Calculated band gaps of crystals of space group R-3c

For 12 crystals of space group R-3c, band gaps were calculated with HSE06 using VASP 6.6.1. The results are given below. Relaxation of the structures had been done separately with r2SCAN. Mean atomic mass is given for reference and is fixed by the formula of each crystal.

\begin{tabular}{lrr}
\hline
crystal & mean atomic mass (u) & band gap (eV) \\
\hline
Na2Ta4O11 & 55.63 & 4.977 \\
In2O3 & 55.53 & 2.699 \\
LuScO3 & 53.58 & 4.696 \\
LaGaO3 & 51.33 & 5.499 \\
LuAlO3 & 49.99 & 5.171 \\
Na2Sb4O11 & 41.71 & 2.766 \\
NbCuO3 & 40.89 & 1.384 \\
InBO3 & 34.73 & 4.734 \\
Sc2O3 & 27.58 & 6.008 \\
GaBO3 & 25.71 & 6.226 \\
AlBO3 & 17.16 & 7.935 \\
KBe2BO3F2 & 17.10 & 8.187 \\
\hline
\end{tabular}

- Crystals with a larger band gap tend to have a lower mean atomic mass.
- Na2Ta4O11 and NbCuO3 do not follow this tendency. Na2Ta4O11 has the larger band gap (4.977 eV against 1.384 eV), but its mean atomic mass is higher (55.63 u against 40.89 u).
- LaGaO3 and InBO3 also depart from the tendency. LaGaO3 has the larger band gap, 5.499 eV compared with 4.734 eV, but its mean atomic mass of 51.33 u is higher than the 34.73 u of InBO3.
- Of all entries, KBe2BO3F2 shows the largest band gap (8.187 eV) and NbCuO3 the smallest (1.384 eV).